### A table of crystals of space group P3m1 that contain sulfur with their band gaps

The table covers 13 crystals of space group P3m1 that contain sulfur. Its columns give the band gaps, computed with GLLB-SC in GPAW. The calculations used structures already relaxed with a different method, PBE. The mean atomic mass is not a calculated result. It follows directly from the formula.

| crystal | band gap (eV) | mean atomic mass (u) |
|---|---|---|
| Tl9Sb2AsS9 | 2.8 | 116.5 |
| MgCdS2 | 3.6 | 50.2 |
| MgCd2SeS2 | 2.2 | 65.4 |
| Zn5CdSe3S3 | 2.1 | 64.4 |
| MgZn3S4 | 3.8 | 43.6 |
| MgZn2HgS4 | 2.0 | 60.5 |
| MgZn2SeS2 | 3.1 | 49.7 |
| Zn2CdHgS4 | 1.6 | 71.5 |
| MgHg2SeS2 | 0.8 | 94.8 |
| CdPbS2 | 2.6 | 95.9 |
| ZnS | 3.5 | 48.7 |
| Mg8SeS7 | 5.1 | 31.1 |
| Zn4Te2SeS | 0.9 | 78.5 |

Of all the crystals here, Mg8SeS7 has the largest band gap: 5.1 eV. At the other end sits MgHg2SeS2, with 0.8 eV. Compare the band gap with the mean atomic mass. In most cases the crystal whose band gap is larger has the lower mean atomic mass. Compare Tl9Sb2AsS9 and MgZn2HgS4. Tl9Sb2AsS9 has the larger band gap, 2.8 eV against 2.0 eV. But its mean atomic mass, 116.5 u, is higher than the 60.5 u of MgZn2HgS4. For the 3 crystals that contain mercury, the band gap averages 1.5 eV. For all the others it averages 3.0 eV. Going down a group gives a clean trend here: MgZn2SeS2 3.1 eV, MgCd2SeS2 2.2 eV, MgHg2SeS2 0.8 eV. The band gap decreases each time.